Elastic constant C33, Young's modulus, volume per atom and minimum optical phonon frequency of crystals that contain arsenic

Here we collect the elastic constant C33, Young's modulus, volume per atom and minimum optical phonon frequency of 13 crystals that contain arsenic. Every value was calculated with PET-MAD-S 1.6, using UPET.

| crystal | C33 (GPa) | Young's modulus (GPa) | volume per atom (Å³) | min. optical phonon at Γ (cm⁻¹) |
|---|---|---|---|---|
| Ga3AsPN (P3m1) | 203.36 | 124.8 | 17.953 | 66.9 |
| GaIn4As2N3 (R3m) | 185.63 | 77.0 | 19.078 | 26.7 |
| Ga5In3As4N4 (P3m1) | 175.81 | 93.4 | 18.341 | 28.9 |
| Mg2MoAs2F (P-6m2) | 161.86 | 71.7 | 18.777 | 82.7 |
| AlGa2In3As6 (P3m1) | 131.02 | 80.8 | 25.621 | 31.4 |
| Ga5InAs2N4 (P3m1) | 126.11 | 46.8 | 15.541 | 27.1 |
| Al2GaAs2P (I-4m2) | 106.65 | 104.9 | 22.086 | 87.9 |
| Al3In3Sb5As (P3m1) | 96.28 | 62.2 | 31.000 | 25.6 |
| In5As4P (I-4m2) | 78.07 | 65.0 | 27.861 | 43.1 |
| Sr2Ag2SbAs (P-6m2) | 61.62 | 75.2 | 26.759 | 40.0 |
| BaSrCdAs2 (P3m1) | 57.59 | 52.3 | 30.640 | 53.8 |
| LiPbAs (P4_2/mmc) | 44.86 | 21.4 | 28.071 | -137.9 |
| K2LiAs (P6_3/mmc) | 17.82 | 26.4 | 29.730 | 55.4 |

Of all the crystals in the table, Ga3AsPN has the highest Young's modulus at 124.8 GPa, while LiPbAs has the lowest Young's modulus at 21.4 GPa. As a rule of thumb, the elastic constant C33 tends to be higher where the Young's modulus is higher. There are exceptions. Not every crystal fits, though. Sr2Ag2SbAs has a higher Young's modulus than Ga5InAs2N4 (75.2 GPa against 46.8 GPa), yet a lower elastic constant C33 (61.62 GPa against 126.11 GPa). On average, the Young's modulus is 98.2 GPa for the 3 crystals that contain phosphorus and 60.7 GPa for the rest. Negative values in the phonon table are how imaginary frequencies are written here. When one appears, the structure is not stable in the form shown.